How crystals that contain aluminium compare: effective hole mass, band gap and effective electron mass

Here are 13 crystals that contain aluminium with their effective hole mass, band gap and effective electron mass. None of these numbers were measured. They come from r2SCAN+D3(BJ) calculations run in VASP. The atom positions and cell shapes come from an earlier relaxation with PBEsol. No calculation went into the mean atomic mass. The formula determines it.

```
crystal	structure	hole mass (mₑ)	band gap (eV)	electron mass (mₑ)	mean atomic mass (u)
AlIn4Sb5	R3m	0.07	0.41	0.03	110
AlIn4As5	R3m	0.09	0.45	0.03	86
AlGa4As5	I-4	0.15	1.29	0.07	68
Al2Ga2InAs5	I-4m2	0.18	1.12	0.09	68
AlInSbP	P3m1	0.22	0.45	0.11	74
Al2SbAs	F-43m	0.22	0.93	0.14	63
GaAlSb2	Pmc2_1	0.16	0.81	0.15	85
AlBAsN	Pmc2_1	0.25	0.44	0.29	32
AlInO3	Cm	2.79	2.39	0.30	38
AlN	wurtzite	0.68	4.80	0.31	20
Al2GaInO6	Cm	3.17	3.41	0.32	33
Al5As3P2	R3m	0.34	1.64	0.33	42
La3Al3N2O6	Cm	3.97	2.93	0.50	44
```

The effective hole mass and the band gap tend to rise together. Where the effective hole mass is larger, the band gap is usually larger too. The tendency does not hold for AlBAsN and AlGa4As5. With 0.25 mₑ against 0.15 mₑ, AlBAsN has the larger effective hole mass, but with 0.44 eV against 1.29 eV, its band gap is smaller. Group the crystals by whether they contain oxygen. The 3 that do have a mean band gap of 2.91 eV. The others have 1.23 eV. At the top for band gap stands AlN, with 4.80 eV. At the bottom stands AlIn4Sb5, with 0.41 eV.